Calculations with PBEsol in the unnamed code give the change in volume per atom, gap between filled and empty levels and distance to the site's neighbours of the 6 beryllium-doped crystals that contain oxygen shown in the table.

```
crystal    crystal structure                      defect  change in volume (%)  gap between filled and empty levels (eV)  mean distance to neighbours (Å)
MgO2                    Pa-3  Be-doped, cell of 48 atoms                  -2.2                                      3.92                            1.900
LiO                 P6_3/mmc  Be-doped, cell of 32 atoms                   1.7                                      0.23                            1.898
Ga2O3                   C2/m  Be-doped, cell of 40 atoms                  -1.7                                      0.00                            1.687
SiO2                  P3_221  Be-doped, cell of 27 atoms                   2.7                                      0.22                            1.591
BaInBO3F2              P-62c  Be-doped, cell of 48 atoms                   0.5                                      0.00                            1.531
GaBO3                   R-3c  Be-doped, cell of 40 atoms                   0.7                                      0.00                            1.523
```

A larger distance to the site's neighbours tends to go with a larger gap between filled and empty levels. Be-doped Ga2O3 departs from this: its distance to the site's neighbours is larger than that of Be-doped SiO2 (1.687 Å against 1.591 Å), yet its gap between filled and empty levels is smaller (0.00 eV against 0.22 eV). The distance to the site's neighbours of Be-doped MgO2 (1.900 Å) is close to that of Be-doped LiO (1.898 Å), while the gap between filled and empty levels is 3.92 eV and 0.23 eV respectively.